## Computed change in volume per atom and substitution energy across a set of palladium-doped crystals

All values of change in volume per atom and substitution energy in this table come from MACE-MPA-0 calculations performed with MACE 0.3.16 on 16 palladium-doped crystals.

```
crystal,crystal structure,defect,change in volume (%),substitution energy (eV)
HfTiO4,Pmma,"Pd-doped, cell of 24 atoms",0.8,8.97
ZnSnP2,I-42d,"Pd-doped, cell of 32 atoms",-1.9,1.06
YCo2B2,I4/mmm,"Pd-doped, cell of 25 atoms",1.7,0.96
InP,zinc blende,"Pd-doped, cell of 32 atoms",-2.1,0.66
Fe,bcc,"Pd-doped, cell of 32 atoms",1.0,0.48
Mn2Fe2Co,I4mm,"Pd-doped, cell of 25 atoms",2.2,0.46
ZnPtSn2,P-3m1,"Pd-doped, cell of 36 atoms",-0.1,0.26
AlPt3,P4/mbm,"Pd-doped, cell of 32 atoms",0.0,0.11
Cu3Pt,Cu3Au type,"Pd-doped, cell of 32 atoms",0.9,0.09
NiPtSi2,Pmc2_1,"Pd-doped, cell of 32 atoms",1.3,-0.05
Fe6NiPt,Fm-3m,"Pd-doped, cell of 32 atoms",1.2,-0.15
NiPtSi,Imm2,"Pd-doped, +3% biaxial strain in the (110) plane, cell of 24 atoms",1.1,-0.18
Ag3Pt,Cu3Au type,"Pd-doped, cell of 32 atoms",0.0,-0.24
SrNi2Ge,P6_3/mmc,"Pd-doped, cell of 32 atoms",0.8,-0.51
Al6Cu2Ru,P-3m1,"Pd-doped, cell of 36 atoms",0.1,-0.76
Al2Cu,I4/mcm,"Pd-doped, cell of 24 atoms",1.4,-1.26
```

Comparing the substitution energy with the change in volume per atom across the table reveals no systematic trend. Among these crystals, Pd-doped HfTiO4 has the highest substitution energy, 8.97 eV, and Pd-doped Al2Cu the lowest substitution energy, −1.26 eV. All defects are treated as neutral. Their energies are given for atoms exchanged with the pure elements.